The table below gives the minimum direct gap and electron affinity of 11 films that contain nitrogen. I calculated all values with r2SCAN+D3(BJ) in VASP. The geometry of each crystal comes from a prior relaxation with PBEsol.

```
crystal         crystal structure    film  minimum direct gap (eV)  electron affinity (eV)
In3As2N(11-20)               P3m1   8.1 Å                     0.76                     4.5
Ga3AsPN(010)                   Cm   5.5 Å                     1.25                     4.5
CaGeN2(110)                 I-42d   7.7 Å                     2.39                     2.3
MgSnN2(11-20)                 R3m   3.4 Å                     1.59                     4.1
AlGaAsN(11-20)                R3m   7.1 Å                     0.71                     4.5
Ca2HN(10-10)                P-3m1  15.0 Å                     0.79                     1.3
Si3N4(0001)                P6_3/m   7.3 Å                     2.32                     3.7
InN(110)              zinc blende  10.6 Å                     0.63                     4.8
NaN3(100)                    C2/m  17.7 Å                     4.50                     1.2
AlN(10-10)               wurtzite   8.1 Å                     3.12                     2.8
CdCN2(110)                  I-42d   3.4 Å                     3.56                     2.7
```

The table shows a general trend of smaller minimum direct gaps in crystals with larger electron affinities. Si3N4(0001) does not fit this tendency: its electron affinity is larger than that of Ca2HN(10-10) (3.7 eV against 1.3 eV), yet its minimum direct gap is larger (2.32 eV against 0.79 eV). InN(110) has the largest electron affinity in the table, at 4.8 eV, while NaN3(100) has the smallest, at 1.2 eV.